Calculations with rVV10 in the unnamed plane-wave code give the mean nearest-neighbour distance and Poisson's ratio shown here. The set holds 12 crystals that contain selenium. The calculations do not give the mean atomic mass. It follows directly from the formula.

```json
[
  {"crystal": "PbSe", "structure": "I4/mmm", "mean nearest-neighbour distance (Å)": 3.1162, "mean atomic mass (u)": 143.09, "Poisson's ratio": 0.264},
  {"crystal": "WTeSe", "structure": "P-3m1", "mean nearest-neighbour distance (Å)": 2.6459, "mean atomic mass (u)": 130.14, "Poisson's ratio": 0.224},
  {"crystal": "TaSe2", "structure": "P6_3/mmc", "mean nearest-neighbour distance (Å)": 2.6346, "mean atomic mass (u)": 112.96, "Poisson's ratio": 0.296},
  {"crystal": "Ag2WSe4", "structure": "I-42m", "mean nearest-neighbour distance (Å)": 2.4818, "mean atomic mass (u)": 102.21, "Poisson's ratio": 0.272},
  {"crystal": "MoTeSe", "structure": "P-6m2", "mean nearest-neighbour distance (Å)": 2.6703, "mean atomic mass (u)": 100.84, "Poisson's ratio": 0.236},
  {"crystal": "GaInSe2", "structure": "R3m", "mean nearest-neighbour distance (Å)": 2.6115, "mean atomic mass (u)": 85.62, "Poisson's ratio": 0.270},
  {"crystal": "Cd2SeS", "structure": "P4/mmm", "mean nearest-neighbour distance (Å)": 2.8259, "mean atomic mass (u)": 83.96, "Poisson's ratio": 0.299},
  {"crystal": "ZrSe2", "structure": "CdI2 type", "mean nearest-neighbour distance (Å)": 2.7242, "mean atomic mass (u)": 83.06, "Poisson's ratio": 0.237},
  {"crystal": "GeSe", "structure": "R-3m", "mean nearest-neighbour distance (Å)": 2.6095, "mean atomic mass (u)": 75.80, "Poisson's ratio": 0.242},
  {"crystal": "GaSe", "structure": "R3m", "mean nearest-neighbour distance (Å)": 2.4961, "mean atomic mass (u)": 74.35, "Poisson's ratio": 0.261},
  {"crystal": "Ge2SeS", "structure": "P2_1/c", "mean nearest-neighbour distance (Å)": 2.5210, "mean atomic mass (u)": 64.07, "Poisson's ratio": 0.264},
  {"crystal": "Si4Se7S", "structure": "P3m1", "mean nearest-neighbour distance (Å)": 2.4585, "mean atomic mass (u)": 58.10, "Poisson's ratio": 0.246}
]
```

Poisson's ratio and mean atomic mass do not follow each other in any clear way in this set.